Crystals that contain arsenic, formation energy, density and mean nearest-neighbour distance

I calculated the formation energy, density and mean nearest-neighbour distance of 7 crystals that contain arsenic with PBEsol in VASP, and the table below lists the results.

| crystal | structure | formation energy (eV/atom) | density (g/cm³) | mean nearest-neighbour distance (Å) |
|---|---|---|---|---|
| Zr4AsP7 | Pm | -1.0567 | 5.47 | 2.59 |
| Sr6BiAsN2 | Fm-3m | -0.9381 | 5.19 | 2.77 |
| Y2AsPSe8 | I-4m2 | -0.6915 | 4.58 | 2.41 |
| NaLiAs2Se4 | Cm | -0.5196 | 4.59 | 2.47 |
| Al3SbAs2 | P3m1 | -0.2913 | 3.91 | 2.49 |
| Al4In6As2P7N | Pm | -0.2540 | 4.32 | 2.37 |
| Ga2In4Sb3AsP2 | P1 | -0.1419 | 5.42 | 2.52 |

As a rough rule, a higher density comes with a larger mean nearest-neighbour distance in these crystals. One exception is Y2AsPSe8: its density is higher than that of Al3SbAs2 (4.58 g/cm³ against 3.91 g/cm³), yet its mean nearest-neighbour distance is smaller (2.41 Å against 2.49 Å). The mean nearest-neighbour distance runs from 2.37 Å for Al4In6As2P7N up to 2.77 Å for Sr6BiAsN2.